### Table of band gap and mean nearest-neighbour distance for crystals that contain chlorine

The table holds calculated band gap and mean nearest-neighbour distance. It covers 11 crystals that contain chlorine. The method is PBEsol, and the program is Quantum ESPRESSO.

| crystal | structure | band gap (eV) | mean nearest-neighbour distance (Å) |
|---|---|---|---|
| RbKCl2 | R-3m | 4.989 | 3.166 |
| La3In4Cl | I4/mcm | 0.000 | 2.976 |
| RbSn2PCl6 | P4/mmm | 0.000 | 2.870 |
| Cd2AsCl | R3m | 0.000 | 2.596 |
| Li5AgCl6 | P-3m1 | 3.250 | 2.555 |
| Cd2BrCl3 | P-6m2 | 0.967 | 2.552 |
| CdBiClO2 | Cmcm | 1.522 | 2.432 |
| Hg2P3Cl | C2/c | 1.007 | 2.412 |
| Ca2CuCl2O2 | I4/mmm | 0.000 | 2.304 |
| CaCoCl5 | C2/c | 0.000 | 2.302 |
| FeAsCl | Pmn2_1 | 0.369 | 2.252 |

The mean nearest-neighbour distance does not follow the band gap in any clear way here.

Measured band gaps are usually larger than those from PBEsol.